# Young's modulus and volume per atom for crystals that contain nickel

The data set covers 6 crystals that contain nickel. For each crystal it gives Young's modulus and volume per atom, calculated with r2SCAN using VASP 6.6.1.

```
crystal                Young's modulus (GPa)  volume per atom (Å³)
ScNi3 (Cu3Au type)                     202.3                12.447
ScNi (CsCl type)                       128.4                15.652
NiSi (Pmmn)                            205.2                11.316
AlNi (Pmmn)                            194.7                11.861
Ni3Ru (Cu3Au type)                     269.7                11.278
LuNiSb (half-Heusler)                  169.8                20.180
```

A higher Young's modulus tends to go with a smaller volume per atom. ScNi3 and AlNi are one exception to this. The Young's modulus of ScNi3 is higher (202.3 GPa against 194.7 GPa). Its volume per atom is larger (12.447 Å³ against 11.861 Å³). The volume per atom ranges from 11.278 Å³ for Ni3Ru to 20.180 Å³ for LuNiSb.